### Change in volume per atom and distance to the site's neighbours of point defects in crystals that contain scandium

Below are the change in volume per atom and distance to the site's neighbours of 11 point defects in crystals that contain scandium. They were calculated with VASP 6.6.1, using PBEsol.

```
crystal     crystal structure                      defect  change in volume (%)  mean distance to neighbours (Å)
ScIn3O6                    R3  Sn-doped, cell of 40 atoms                 1.156                             2.12
Sc6GaN7                  Immm                    8.33% Zr                 0.350                             2.22
Sc3In2N5                 R-3m  Sn-doped, cell of 30 atoms                −0.171                             2.24
Sc2GaN3                  Immm   O-doped, cell of 30 atoms                −0.016                             2.27
Sc3AlInN5                I4mm                       20% C                 2.422                             2.31
YSc5N6                  P-3m1  Cd-doped, cell of 36 atoms                 1.048                             2.40
YSc2N3                   P2/m   S-doped, cell of 24 atoms                 3.738                             2.47
Sc2AlIn3N6               P3m1                    16.7% Hg                 5.301                             2.83
ScNi2             cubic Laves  Mg-doped, cell of 24 atoms                −0.526                             2.84
ScIr2             cubic Laves  Ti-doped, cell of 24 atoms                −0.622                             3.04
Sr2Sc2As2C              P-6m2  Ba-doped, cell of 28 atoms                 0.827                             3.04
```

The largest change in volume per atom was found for Sc2AlIn3N6 with 16.7% Hg, at 5.301 %. The smallest change in volume per atom belonged to Ti-doped ScIr2, at −0.622 %. Comparing distance to the site's neighbours with change in volume per atom for these crystals gave no clear tendency in either direction. The distance to the site's neighbours of Sc2AlIn3N6 with 16.7% Hg (2.83 Å) was close to that of Mg-doped ScNi2 (2.84 Å). Their change in volume per atom, however, was clearly different, at 5.301 % and −0.526 %.